Calculated density of states near the Fermi level, Poisson's ratio, longitudinal speed of sound and Young's modulus for crystals that contain boron

The table lists 15 crystals that contain boron with their density of states near the Fermi level, Poisson's ratio, longitudinal speed of sound and Young's modulus. All values were calculated with PBEsol in VASP 6.6.1.

| crystal | DOS within 0.2 eV of the Fermi level (states/eV per atom) | Poisson's ratio | longitudinal speed of sound (km/s) | Young's modulus (GPa) |
|---|---|---|---|---|
| B4BiP3 (Amm2) | 0.0 | 0.1787 | 7.386 | 268 |
| AlBSb2 (R3m) | 0.1 | 0.2561 | 4.887 | 98 |
| MoB3 (R-3m) | 0.1 | 0.1794 | 10.010 | 544 |
| TaNbB2 (P4/mmm) | 0.2 | 0.2305 | 6.872 | 419 |
| MnCoB4 (Pmm2) | 0.3 | 0.2582 | 9.409 | 415 |
| NiW2B2 (Immm) | 0.3 | 0.2509 | 6.543 | 521 |
| MgTiB4 (Pmmm) | 0.3 | 0.1421 | 11.294 | 439 |
| Ta2WB6 (R-3m) | 0.4 | 0.2569 | 6.688 | 463 |
| VB2 (P6/mmm) | 0.4 | 0.1662 | 11.075 | 599 |
| YNi2B2C (I4/mmm) | 0.5 | 0.3252 | 6.954 | 209 |
| FeW2B2 (Immm) | 0.5 | 0.2533 | 6.675 | 538 |
| HfB (rock salt) | 0.5 | 0.2844 | 5.177 | 237 |
| LaRh3B (Pm-3m) | 0.7 | 0.3291 | 5.287 | 191 |
| Ti3PbB (Pm-3m) | 0.7 | 0.2422 | 5.679 | 205 |
| Zr2RuB (P6_3/mmc) | 0.9 | 0.3721 | 5.384 | 124 |

The longitudinal speed of sound ranges from 4.887 km/s for AlBSb2 to 11.294 km/s for MgTiB4. Compare the longitudinal speed of sound with the Young's modulus. In most cases the crystal whose longitudinal speed of sound is higher also has the higher Young's modulus. B4BiP3 and NiW2B2 break the pattern. With 7.386 km/s against 6.543 km/s, B4BiP3 has the higher longitudinal speed of sound. Its Young's modulus of 268 GPa is lower than the 521 GPa of NiW2B2.